**Shear modulus and elastic constant C12 of crystals that contain selenium**

For this table I ran CP2K with PBE+D3(BJ) on 9 crystals that contain selenium and took their shear modulus and elastic constant C12 from the output.

```
crystal,structure,shear modulus (GPa),C12 (GPa)
Zn2SeS,R3m,29.81,49
Sb2Se3,R-3m,27.99,25
BiSbSe3,R3m,26.84,24
GeSeS,P3m1,24.26,40
SnSe2,Fd-3m,22.10,25
Al2SeS,P-6m2,21.12,27
LiAgSe,half-Heusler,16.65,45
In2SeS,R3m,15.77,23
Cd2SeS,R3m,14.76,44
```

The elastic constant C12 ranges from 23 GPa for In2SeS up to 49 GPa for Zn2SeS. There is no pattern I can make out linking shear modulus to elastic constant C12 for these crystals.